## Table of maximum atomic spin moment and gap between filled and empty levels: point defects in crystals that contain aluminium

This table collects 8 point defects in crystals that contain aluminium. Their maximum atomic spin moment and gap between filled and empty levels were calculated with VASP at the PBE+D4 level. Before these calculations, the crystal structures had been relaxed with PBE.

\begin{tabular}{lrrrr}
\hline
crystal & crystal structure & defect & max. spin moment of an atom (μB) & gap between filled and empty levels (eV) \\
\hline
CsAlBr4 & Pnma & Br vacancy (site 2 of 3), cell of 23 atoms & 0.19 & 1.08 \\
AlGaInN3 & Cm & Al vacancy (site 1 of 2), cell of 23 atoms & 0.52 & 0.00 \\
AlN & zinc blende & N interstitial, cell of 55 atoms & 0.44 & 0.86 \\
AlInO3 & Imma & 16.7\% N & 0.54 & 0.65 \\
InAlN2 & R3m & Al vacancy, cell of 27 atoms & 0.40 & 0.04 \\
Al2O3 & C2/m & Al vacancy (6-fold site), cell of 29 atoms & 0.43 & 0.00 \\
LiAlS2 & P3m1 & Al-on-S antisite (next to 3 Al and 1 Li), cell of 36 atoms & 0.08 & 0.00 \\
AlBN2 & – & C-doped, sheet, cell of 32 atoms & 0.31 & 1.07 \\
\hline
\end{tabular}

In this table, maximum atomic spin moment and gap between filled and empty levels do not appear to be related in any clear way.